## Crystals with the cubic perovskite structure, calculated densities of states near the Fermi level

I calculated the densities of states near the Fermi level for 6 crystals with the cubic perovskite structure with SCAN, using VASP, and list the results below. I took the structures from an earlier relaxation at the PBE level. Unlike the other columns, the mean atomic mass is fixed by the formula.

| crystal | mean atomic mass (u) | DOS within 0.2 eV of the Fermi level (states/eV per atom) |
|---|---|---|
| LaFeSe3 | 86.3 | 0.715 |
| SrVO3 | 37.3 | 0.289 |
| LaFeS3 | 58.2 | 0.537 |
| SrRuO3 | 47.3 | 0.232 |
| SrNbO3 | 45.7 | 0.248 |
| LaFeTe3 | 115.5 | 1.204 |

Where the density of states near the Fermi level is higher, the mean atomic mass tends to be higher too. SrVO3 and SrRuO3 go against this: SrVO3 has the higher density of states near the Fermi level of the two (0.289 states/eV per atom against 0.232 states/eV per atom), yet its mean atomic mass is lower (37.3 u against 47.3 u).